**Table of computed density of states near the Fermi level and Fermi velocity for crystals of two elements**

Below we give the density of states near the Fermi level and Fermi velocity for 14 crystals of two elements, as calculated with PBEsol in Elk. The crystal structures come from a prior relaxation with PBE. Unlike the other columns, the mean atomic mass is not a calculated result. It follows from the formula alone.

| crystal | DOS within 0.2 eV of the Fermi level (states/eV per atom) | mean atomic mass (u) | mean Fermi velocity (×10⁵ m/s) |
|---|---|---|---|
| Pd2Si (antifluorite) | 0.60 | 80 | 5.53 |
| ScIn3 (Cu3Au type) | 0.49 | 97 | 6.54 |
| MnNi3 (Cu3Au type) | 1.12 | 58 | 2.44 |
| ZnCu (CsCl type) | 0.25 | 64 | 12.75 |
| AlW3 (Immm) | 0.67 | 145 | 3.98 |
| CoSi (CsCl type) | 0.88 | 44 | 2.49 |
| NiGe (Pmmn) | 0.33 | 66 | 5.59 |
| AlSb (P4/mmm) | 0.54 | 74 | 12.56 |
| LiAg (CsCl type) | 0.30 | 57 | 9.96 |
| NbMo (Cmmm) | 0.63 | 94 | 7.57 |
| GaP (rock salt) | 0.55 | 50 | 8.14 |
| GaP (I-4m2) | 0.34 | 50 | 11.84 |
| Co2Si (antifluorite) | 1.42 | 49 | 2.96 |
| NbNi3 (I4/mmm) | 0.44 | 67 | 3.85 |

The Fermi velocity and the density of states near the Fermi level run in opposite directions: where the Fermi velocity is higher, the density of states near the Fermi level is usually lower. NbMo and NbNi3 illustrate a departure: the Fermi velocity is 7.57 ×10⁵ m/s for NbMo and 3.85 ×10⁵ m/s for NbNi3, but the density of states near the Fermi level of NbMo (0.63 states/eV per atom) is higher than that of NbNi3 (0.44 states/eV per atom). The Fermi velocity ranges from 2.44 ×10⁵ m/s for MnNi3 to 12.75 ×10⁵ m/s for ZnCu. The 3 crystals that contain silicon have a mean Fermi velocity of 3.66 ×10⁵ m/s, and the remaining ones a mean Fermi velocity of 7.75 ×10⁵ m/s.